Density and minimum direct gap of crystals of space group P-1

The table collects r2SCAN+D3(BJ) results from VASP for the density and minimum direct gap of 9 crystals of space group P-1.

```
crystal        density (g/cm³)  minimum direct gap (eV)
Cd3Br4Cl2                  4.9                     3.72
NbS2Br2                    4.3                     1.77
Hf3Se2S4                   6.5                     1.69
Zr3Se2S4                   4.3                     1.46
PdH12C12N2Cl4              2.1                     1.38
PtH12C12N2Cl4              2.5                     1.12
TeH2C6S2I2                 3.4                     0.81
NiH12C12N2Cl4              1.9                     0.77
MnS2                       4.1                     0.41
```

The data show a broad trend in which the minimum direct gap is larger where the density is higher. The tendency does not hold for MnS2 and PdH12C12N2Cl4. With a density of 4.1 g/cm³, MnS2 exceeds PdH12C12N2Cl4 (2.1 g/cm³) in this respect, but its minimum direct gap of 0.41 eV is smaller than that of PdH12C12N2Cl4, which is 1.38 eV. The largest minimum direct gap belongs to Cd3Br4Cl2, with 3.72 eV. At the other end, the minimum direct gap of MnS2 is smallest, with 0.41 eV.